### Crystals of three elements compared by bulk modulus and volume per atom

The following table collects calculated bulk modulus and volume per atom for 11 crystals of three elements. We obtain them with PBEsol in the unnamed plane-wave code.

```
crystal            bulk modulus (GPa)  volume per atom (Å³)
NbRuO4 (Cmmm)                  257.66                11.033
TiWC (P3m1)                    256.92                12.298
Ti3TaMn4 (C2/m)                213.73                13.015
MnAl2Ir (P4/mmm)               204.16                12.868
TaGaO4 (C2/m)                  188.68                12.459
CoNi4Si10 (Immm)               162.91                12.843
TiNbCu (P4/nmm)                153.18                15.062
In2CuO4 (spinel)               145.66                12.641
CoCuGe2 (Pmn2_1)               141.41                13.469
Ba3Au2O6 (I4/mmm)              102.88                16.537
In2BSb3 (Imm2)                  54.28                28.049
```

The smallest volume per atom belongs to NbRuO4 (11.033 Å³), the largest volume per atom to In2BSb3 (28.049 Å³). The volume per atom and the bulk modulus tend to move in opposite directions: a larger volume per atom usually comes with a lower bulk modulus. Compare Ti3TaMn4 with In2CuO4: the volume per atom is 13.015 Å³ for Ti3TaMn4 and 12.641 Å³ for In2CuO4, while the bulk modulus is 213.73 GPa and 145.66 GPa. So the crystal with the larger volume per atom here has the higher bulk modulus.